All substitution energy and maximum gap near the Fermi level values for the 15 point defects in crystals that contain aluminium below were calculated in GPAW at the PBEsol level.

| crystal | crystal structure | defect | substitution energy (eV) | max. gap near the Fermi level (eV) |
|---|---|---|---|---|
| InAlN2 | Cm | C-doped, cell of 36 atoms | 4.030 | 0.610 |
| AlGaCl6 | – | Hg-doped, sheet, cell of 32 atoms | 3.435 | 3.339 |
| Al2CS | P3m1 | Si-doped, cell of 36 atoms | 2.199 | 1.584 |
| Al2SbAs | P3m1 | Sn-doped, cell of 36 atoms | 1.581 | 0.339 |
| Al2B3N5 | R3m | Si-doped, cell of 40 atoms | 1.390 | 2.607 |
| ScAl2InN4 | I-4 | Sn-doped, −1% biaxial strain in the (001) plane, cell of 32 atoms | 1.301 | 2.253 |
| Al5GaAs6 | P3m1 | Si-doped, cell of 48 atoms | 1.241 | 0.721 |
| Al4SbP3 | P-43m | Si-doped, cell of 32 atoms | 1.161 | 0.492 |
| AlInAs2 | P-4m2 | Cd-doped, cell of 32 atoms | 0.849 | 0.616 |
| GaAl3As4 | P-43m | Be-doped, cell of 32 atoms | 0.848 | 1.293 |
| AlGa2As3 | Imm2 | Zn-doped, cell of 30 atoms | 0.786 | 0.884 |
| AlAuAsBr | Cc | Ga-doped, cell of 32 atoms | 0.488 | 1.386 |
| Al4SbAs2P | Pm | Te-doped, cell of 32 atoms | 0.327 | 1.040 |
| Al4As3P | Pmm2 | S-doped, −2.4% biaxial strain in the (001) plane, cell of 32 atoms | 0.275 | 0.936 |
| AlFeBi2O6 | R3 | Sc-doped, cell of 40 atoms | -6.179 | 0.847 |

The substitution energy ranges from -6.179 eV for Sc-doped AlFeBi2O6 up to 4.030 eV for C-doped InAlN2. The substitution energy and the maximum gap near the Fermi level show no clear relation to each other in this table. The energies listed are for neutral defects, where atoms are exchanged with the pure elements.